Point defects in crystals that contain carbon compared by substitution energy and maximum gap near the Fermi level

For 14 point defects in crystals that contain carbon, the substitution energy and maximum gap near the Fermi level below were calculated with PBEsol in GPAW 26.7.0.

| crystal | crystal structure | defect | substitution energy (eV) | max. gap near the Fermi level (eV) |
|---|---|---|---|---|
| SnC | wurtzite | Al-doped, cell of 36 atoms | -0.5 | 1.11 |
| Pb2CBr2O3 | P4/mbm | Cl-doped, cell of 32 atoms | -0.2 | 2.75 |
| SiPbC2 | P-4m2 | Sb-doped, cell of 32 atoms | 0.0 | 0.97 |
| TiSi3C4 | P-4m2 | Hf-doped, cell of 32 atoms | 0.4 | 0.86 |
| TiSi2C3 | P3m1 | Hf-doped, cell of 48 atoms | 0.5 | 1.08 |
| Si7Ge6C | R3 | Ga-doped, cell of 28 atoms | 0.5 | 0.36 |
| TiSiC2 | P6_3mc | Nb-doped, cell of 32 atoms | 0.7 | 1.09 |
| ZrSiC2 | R3m | As-doped, +3.6% biaxial strain in the (0001) plane, cell of 28 atoms | 1.4 | 0.67 |
| Hf2Si3C5 | P3m1 | B-doped, cell of 30 atoms | 1.4 | 0.81 |
| Mg3TeC | Pm-3m | Bi-doped, cell of 40 atoms | 1.5 | 0.61 |
| SiC | zinc blende | Al-doped, cell of 32 atoms | 1.8 | 1.24 |
| Si3GeC4 | P3m1 | B-doped, cell of 32 atoms | 1.9 | 1.50 |
| SiGe5C6 | P31m | P-doped, cell of 36 atoms | 2.0 | 1.95 |
| C | diamond | F-doped, cell of 32 atoms | 6.9 | 1.32 |

The highest substitution energy belongs to F-doped C, at 6.9 eV, and the lowest substitution energy to Al-doped SnC, at -0.5 eV. Sorting by substitution energy does not sort the crystals by maximum gap near the Fermi level in any clear way. All defects are neutral. Their energies refer to atoms exchanged with the pure elements.